I computed the band gap, electron affinity, ionisation energy and surface energy for 14 films that contain oxygen with AM05, using SIESTA, and collect the results in the following table.

```
crystal        crystal structure    film  band gap (eV)  electron affinity (eV)  ionisation energy (eV)  surface energy (J/m²)
GeO2(0001)                P3_221   9.5 Å            3.3                    4.80                    8.13                    0.6
AgAsO2(001)                   C2   6.3 Å            2.4                    2.68                    5.04                    0.3
RbReO4(001)               I4_1/a   6.5 Å            4.3                    2.95                    7.24                    0.1
Ta2ZnO6(001)            P4_2/mnm   4.6 Å            0.7                    7.16                    7.87                    2.7
ZrHfO4(001)                 P2_1  10.5 Å            2.8                    0.72                    3.50                    2.6
NbCuO3(100)                 C2/m   7.6 Å            1.5                    4.26                    5.77                    0.5
Cu2O(111)                  Pn-3m   4.9 Å            0.8                    4.46                    5.23                    1.0
In2O3(0001)                 R-3c   9.8 Å            1.5                    5.44                    6.92                    1.1
HfO2(110)               I4_1/amd   4.2 Å            3.0                    2.10                    5.11                    1.9
LiTaO3(11-20)                R-3   7.9 Å            4.1                    2.76                    6.88                    1.1
SiO2(0001)                P3_121  10.9 Å            3.7                    4.68                    8.43                    2.4
LaLuO3(11-20)               P3m1   5.6 Å            3.0                    0.65                    3.64                    1.3
CsClO3(11-20)                R3m   6.3 Å            5.2                    0.94                    6.17                    0.1
YNbO4(001)                  P2/c  10.5 Å            3.4                    3.55                    6.93                    1.0
```

The electron affinity ranges from 0.65 eV for LaLuO3(11-20) up to 7.16 eV for Ta2ZnO6(001). Crystals with a higher ionisation energy mostly have a larger electron affinity as well. I note an exception in RbReO4(001) and Cu2O(111): RbReO4(001) has the higher ionisation energy (7.24 eV, against 5.23 eV for Cu2O(111)), while its electron affinity of 2.95 eV is smaller than the 4.46 eV of Cu2O(111). For In2O3(0001) the ionisation energy is 6.92 eV, for LiTaO3(11-20) it is 6.88 eV, nearly the same value. The electron affinity, in contrast, is 5.44 eV for In2O3(0001) and 2.76 eV for LiTaO3(11-20).